The table below lists the density, formation energy, volume per atom and effective electron mass of 9 crystals of four elements, all calculated with LDA in VASP.

```
crystal     structure  density (g/cm³)  formation energy (eV/atom)  volume per atom (Å³)  electron mass (mₑ)
Al4TeSe2S        P3m1            3.589                       -0.62                24.608                0.52
Be2Cd2SeS3       Pmm2            4.517                       -0.78                19.207                0.20
CaMgCo4S8       F-43m            3.991                       -0.85                16.540                0.39
MgZn3HgS5         R3m            4.725                       -0.86                20.432                0.15
VCd2AsO7         C2/m            5.187                       -1.88                13.465                1.91
YTaGe2O6        Fm-3m            6.204                       -2.22                13.680                0.28
LaMgAlO4         I4mm            5.249                       -2.85                11.488                0.36
Hf2GeSnO8          Pm            8.670                       -2.90                10.794                0.47
Sr2CaZr3O9       Cmmm            5.119                       -3.61                13.688                0.49
```

The density and the volume per atom run roughly against each other: a higher density usually comes with a smaller volume per atom. MgZn3HgS5 and CaMgCo4S8 show that the rule can fail. The density is higher for MgZn3HgS5 (4.725 g/cm³) than for CaMgCo4S8 (3.991 g/cm³), whereas the volume per atom is larger for MgZn3HgS5 (20.432 Å³) than for CaMgCo4S8 (16.540 Å³). We find MgZn3HgS5 to be denser than CaMgCo4S8 even though each of its atoms occupies more room. Its atoms are heavier on average (58.1 u against 39.8 u), and since density is the mean atomic mass over the volume per atom, this is enough to explain the result. Of the crystals listed, Al4TeSe2S has the largest volume per atom, 24.608 Å³, and Hf2GeSnO8 the smallest, 10.794 Å³.

Calculations of this kind cannot tell us whether all of these crystals can actually be made, and some of them exist only on paper.